Crystals of space group P4/mmm: volume per atom, Fermi velocity and density of states near the Fermi level

We calculated the volume per atom, Fermi velocity and density of states near the Fermi level of 8 crystals of space group P4/mmm. The method was r2SCAN+rVV10, and the program was VASP.

| crystal | volume per atom (Å³) | mean Fermi velocity (×10⁵ m/s) | DOS within 0.2 eV of the Fermi level (states/eV per atom) |
|---|---|---|---|
| TaCo2Ir | 12.80 | 3.5 | 0.6 |
| CuIr | 13.00 | 3.5 | 1.5 |
| NiW | 13.05 | 4.4 | 0.8 |
| TiRh | 14.67 | 3.7 | 1.1 |
| NbWMo2 | 16.16 | 7.6 | 0.4 |
| TiTaSi2 | 16.61 | 4.6 | 0.5 |
| InCuAu2 | 16.82 | 12.5 | 0.3 |
| InAgO | 17.15 | 7.0 | 0.2 |

The volume per atom generally increases with the Fermi velocity. This holds for most, though not necessarily all, of the crystals. An example against the trend is NiW. Its Fermi velocity of 4.4 ×10⁵ m/s exceeds the 3.7 ×10⁵ m/s of TiRh. Its volume per atom of 13.05 Å³ is nonetheless smaller than that of TiRh, which is 14.67 Å³. The volume per atom of InAgO is the largest in this set, at 17.15 Å³. At the other end, TaCo2Ir has a volume per atom of 12.80 Å³.